Crystals of space group P2_1/m: maximum atomic spin moment, band gap on the k-point mesh and formation energy

For this comparison I took 10 crystals of space group P2_1/m and calculated their maximum atomic spin moment, band gap on the k-point mesh and formation energy with PBE+U, using VASP 6.6.1. A gap below 0.1 eV counts as zero.

```
crystal	max. spin moment of an atom (μB)	gap on the k-point mesh (eV)	formation energy (eV/atom)
SrVF7	0.00	2.37	-3.247
Na2Ti2VO7	1.04	1.79	-2.907
Li2Ti2MnO7	3.04	0.88	-2.784
Mn3PtO7	3.75	0.00	-1.418
K2MnCoF6	4.65	3.33	-2.856
EuMoB3	6.71	0.00	-0.329
Eu3NiAgPd	6.77	0.00	-0.313
K3GdP2O8	6.84	4.94	-2.982
LaGdP10	6.89	0.11	-0.571
LaGdSiP9	6.92	0.00	-0.457
```

The formation energies range from -3.247 eV/atom for SrVF7 up to -0.313 eV/atom for Eu3NiAgPd. I see a general tendency for the formation energy to be lower when the band gap on the k-point mesh is larger. It is a tendency, not a law. The rule does not hold for K2MnCoF6 compared with SrVF7. Its band gap on the k-point mesh is larger (3.33 eV versus 2.37 eV), but its formation energy is higher (-2.856 eV/atom versus -3.247 eV/atom). The 4 crystals that contain oxygen have a mean formation energy of -2.523 eV/atom, the others one of -1.295 eV/atom.